**Point defects in crystals that contain tantalum: maximum atomic spin moment and maximum gap near the Fermi level**

Here we compare 7 point defects in crystals that contain tantalum by their maximum atomic spin moment and maximum gap near the Fermi level. All values come from calculations with HSE06 in the unnamed code. The crystal structures come from an earlier relaxation with PBEsol.

```
crystal     crystal structure                                      defect  max. spin moment of an atom (μB)  max. gap near the Fermi level (eV)
LiTa2AgO6                  R3  Ta vacancy (site 2 of 2), cell of 39 atoms                             0.580                               2.257
BaTaAlPbO6              F-43m                   N-doped, cell of 30 atoms                             0.718                               2.483
MgTaNbO6              P-42_1m         Ta-on-Mg antisite, cell of 36 atoms                             0.474                               2.868
TaSbO5                     Pm                   N-doped, cell of 28 atoms                             0.731                               2.953
Ba2LaTaO6                 R-3                  Hf-doped, cell of 40 atoms                             0.163                               4.396
GdTaO4                   C2/c                                     12.5% F                             6.924                               4.470
Li2TaNbO6                  R3                  Ti-doped, cell of 40 atoms                             0.126                               4.597
```

The maximum gap near the Fermi level does not follow the maximum atomic spin moment in any clear way here.